The band gap, mean nearest-neighbour distance and density reported here for 10 crystals that contain magnesium are calculated values. They were obtained with VASP, using PBEsol.

```
crystal        structure  band gap (eV)  mean nearest-neighbour distance (Å)  density (g/cm³)
MgSnSeS             Pmm2           0.00                               2.6798            4.621
MgV3Cu3Pd           P4mm           0.00                               2.5701            7.430
Mg2Sn           P6_3/mmc           0.00                               2.9597            4.131
MgAu           CsCl type           0.00                               2.8205           10.636
SrCa3Mg8            P3m1           0.00                               3.2570            1.966
MgHgS2             P-4m2           1.08                               2.4719            5.018
MgZn3O4            Pm-3m           1.10                               2.1302            6.108
MgZn2Cd3Se2S4       P3m1           1.29                               2.4384            4.549
MgTi2O5             Cmcm           2.80                               1.8874            3.671
MgZnCl4               Pc           4.59                               2.2780            2.379
```

Among the crystals in the table, 3 contain zinc. Their mean band gap is 2.33 eV, while that of the others is 0.55 eV. Where the mean nearest-neighbour distance is larger, the band gap is mostly smaller. One deviation from the trend is found when MgZn2Cd3Se2S4 is compared with MgZn3O4: with a larger mean nearest-neighbour distance (2.4384 Å against 2.1302 Å), MgZn2Cd3Se2S4 nevertheless has a band gap that is larger (1.29 eV against 1.10 eV). With PBEsol, band gaps are generally underestimated relative to measured values.